We calculate the minimum direct gaps of 11 crystals of space group P2_1/m with PBE0@PBE, running GPAW 26.7.0, and collect the results in this table. A prior relaxation with PBE+D3(BJ) provides the crystal structures for these calculations. The mean atomic mass does not come from the calculations. It follows directly from the formula.

```
crystal  minimum direct gap (eV)  mean atomic mass (u)
LiHO                       7.327                     8
RbHO                       5.769                    34
Sn2SeS3                    2.373                    69
Nb2O5                      5.493                    38
NaHO                       5.947                    13
HfS3                       2.732                    69
NaGeI3                     3.279                    95
CdSnO2                     2.217                    66
MgSnO2                     3.812                    44
NaHS                       5.176                    19
Mo2SeS3                    2.466                    61
```

The data show a tendency for the minimum direct gap to fall as the mean atomic mass rises, so crystals with a higher mean atomic mass mostly show a smaller minimum direct gap. NaGeI3 breaks the pattern relative to CdSnO2. Its mean atomic mass is higher (95 u against 66 u), while its minimum direct gap is larger (3.279 eV against 2.217 eV).

For the 4 crystals that contain hydrogen, the minimum direct gap averages 6.055 eV, compared with 3.196 eV for the rest. The minimum direct gap ranges from 2.217 eV for CdSnO2 to 7.327 eV for LiHO.